# Calculated formation energy, density, density of states near the Fermi level and volume per atom of crystals that contain phosphorus

This table gives 14 crystals that contain phosphorus and their formation energy, density, density of states near the Fermi level and volume per atom. All values come from PBE calculations run in the unnamed code.

| crystal | structure | formation energy (eV/atom) | density (g/cm³) | DOS within 0.2 eV of the Fermi level (states/eV per atom) | volume per atom (Å³) |
|---|---|---|---|---|---|
| Sr4Ga2PN | Amm2 | -0.4937 | 3.837 | 0.49 | 28.935 |
| Al4AsPTe3 | P-6m2 | 0.0963 | 4.117 | 0.29 | 26.735 |
| Al2Sb2AsP3 | Amm2 | -0.0046 | 3.777 | 0.37 | 25.574 |
| GdYP2 | R-3m | -1.6507 | 5.521 | 0.10 | 23.169 |
| GaIn2SbP2 | I4mm | 0.1212 | 5.844 | 0.54 | 22.876 |
| Mg2PbP2 | P-4m2 | -0.2670 | 4.729 | 0.42 | 22.317 |
| YInPt2P | P4/nmm | -0.7485 | 10.417 | 0.69 | 19.922 |
| Zn3P2 | Pn-3m | -0.0167 | 4.604 | 0.13 | 18.615 |
| ZrPtP2 | P4/nmm | -0.7776 | 8.886 | 0.49 | 16.270 |
| ZrIrP2 | P4/nmm | -0.8073 | 8.903 | 0.44 | 16.105 |
| Mn3Pt3SbP2 | P-6 | -0.2381 | 10.797 | 0.48 | 15.956 |
| Zn2Ni2AsP | P4mm | -0.0881 | 7.135 | 0.45 | 13.732 |
| Mn3Ni3GeP2 | P-6 | -0.4667 | 7.340 | 0.59 | 11.953 |
| Mn3FeP4 | Pm | -0.6355 | 6.065 | 0.61 | 11.792 |

Most crystals with a larger volume per atom show a lower density. YInPt2P goes against this tendency when set beside Mn3FeP4. Its volume per atom is larger (19.922 Å³ against 11.792 Å³). Its density is higher (10.417 g/cm³ against 6.065 g/cm³). The crystal YInPt2P has a larger volume per atom than Mn3FeP4, yet it is denser. The reason is the mass of its atoms. Their mean mass is 125.0 u, against 43.1 u for Mn3FeP4. Density is mean atomic mass divided by volume per atom, so the heavier atoms outweigh the larger volume. The volume per atom ranges from 11.792 Å³ for Mn3FeP4 to 28.935 Å³ for Sr4Ga2PN.